For this exercise we computed the density of states near the Fermi level and maximum atomic spin moment of 9 point defects in crystals that contain cobalt with PBE, using GPAW, and collected the results in the following table. All calculations start from structures that were relaxed with PBEsol in a previous step.

\begin{tabular}{lrrrr}
\hline
crystal & crystal structure & defect & DOS within 0.4 eV of the Fermi level (states/eV per atom) & max. spin moment of an atom (μB) \\
\hline
Co & fcc & Fe-doped, cell of 27 atoms & 1.131 & 2.49 \\
Co3Ir & P-6m2 & 25\% Mn & 1.211 & 2.21 \\
Co3Ag3Sb2 & P4mm & 25\% Sn & 0.872 & 1.58 \\
TaCo4Mo & F-43m & Co-on-Mo antisite, cell of 24 atoms & 1.502 & 1.39 \\
Co2AuSn & P-6m2 & 12.5\% Pd & 1.097 & 1.19 \\
CoRuSi & P-62m & 16.7\% Ni & 1.059 & 1.05 \\
Co3RuSi4 & R3 & 25\% Al & 0.587 & 0.48 \\
Co3Sn2S2 & R-3m & Ge-doped, cell of 28 atoms & 0.550 & 0.21 \\
Al7Co & P-6m2 & Cu-doped, cell of 32 atoms & 0.443 & 0.00 \\
\hline
\end{tabular}

As for the maximum atomic spin moment, the two ends of the range are marked by Fe-doped Co with 2.49 μB and by Cu-doped Al7Co with 0.00 μB. On the whole, the density of states near the Fermi level rises along with the maximum atomic spin moment: where the maximum atomic spin moment is larger, the density of states near the Fermi level is usually higher too. You can see an exception in Fe-doped Co and the Co-on-Mo antisite in TaCo4Mo: Fe-doped Co has the larger maximum atomic spin moment of the two, 2.49 μB compared with 1.39 μB, and still its density of states near the Fermi level (1.131 states/eV per atom) is lower than that of the Co-on-Mo antisite in TaCo4Mo (1.502 states/eV per atom).